## Crystals of space group R-3 that contain sulfur: volume per atom, elastic constant C11 and elastic constant C33

The 16 crystals of space group R-3 that contain sulfur in the table below are compared by their volume per atom, elastic constant C11 and elastic constant C33. Every entry is a calculated value, obtained with PET-OMat-S as implemented in UPET.

| crystal | volume per atom (Å³) | C11 (GPa) | C33 (GPa) |
|---|---|---|---|
| Mn3RuS8 | 13.974 | 388 | 367 |
| MgCo4S6 | 14.129 | 191 | 202 |
| FeNi3S8 | 14.336 | 199 | 202 |
| MgNi4S6 | 14.808 | 151 | 161 |
| Mg3FeS8 | 17.401 | 138 | 136 |
| Ba2TaPS6 | 23.155 | 66 | 106 |
| Ba2TaAsS6 | 24.230 | 53 | 95 |
| Ba2TaSbS6 | 25.848 | 83 | 79 |
| Ba2TaBiS6 | 26.695 | 89 | 72 |
| CdCoC2S6 | 17.287 | 124 | 65 |
| ZnCdC2S6 | 19.234 | 95 | 56 |
| Na6InAuS4 | 25.690 | 27 | 55 |
| MgCdC2S6 | 19.795 | 91 | 50 |
| CdHgC2S6 | 21.372 | 62 | 38 |
| K6InAuS4 | 35.071 | 22 | 36 |
| Li2BiSbS6 | 22.633 | 37 | 32 |

The volume per atom ranges from 13.974 Å³ for Mn3RuS8 to 35.071 Å³ for K6InAuS4. Where the elastic constant C11 is higher, the volume per atom is generally smaller. The tendency does not hold everywhere. For Ba2TaBiS6, the elastic constant C11 is 89 GPa, above the 37 GPa of Li2BiSbS6, but the volume per atom of Ba2TaBiS6, 26.695 Å³, is larger than that of Li2BiSbS6, 22.633 Å³.